Listed below are 8 bismuth vacancies in crystals that contain selenium together with their defect formation energy and maximum shift of a host atom. These quantities were computed with PBEsol, and the calculations were run in GPAW.

| crystal | crystal structure | defect | defect formation energy (eV) | max. shift of a host atom (Å) |
|---|---|---|---|---|
| AgBiSe2 | R-3m | Bi vacancy, cell of 27 atoms | 1.472 | 0.256 |
| ScBiTe2Se | – | Bi vacancy, sheet, cell of 19 atoms | 1.590 | 0.694 |
| BiSbTe2Se | – | Bi vacancy, sheet, cell of 19 atoms | 2.100 | 2.238 |
| Ga2BiSe4 | P4/nnc | Bi vacancy, cell of 27 atoms | 2.170 | 1.490 |
| Bi2SeO2 | I4/mmm | Bi vacancy, cell of 24 atoms | 4.396 | 0.153 |
| InBiSe3 | – | Bi vacancy, sheet, cell of 19 atoms | 2.607 | 2.342 |
| PbBi2Se4 | – | Bi vacancy, sheet, cell of 27 atoms | 2.556 | 1.021 |
| Bi2Sb2Te5Se | – | Bi vacancy (next to 2 Se and 4 Te), sheet, cell of 19 atoms | 2.399 | 1.841 |

The values given here reveal no systematic dependence of the defect formation energy on the maximum shift of a host atom. The values of the maximum shift of a host atom span the interval between 0.153 Å, found for the Bi vacancy in Bi2SeO2, and 2.342 Å, found for the Bi vacancy in InBiSe3.

Only neutral defects are considered, and the energies assume that atoms are exchanged with the pure elements.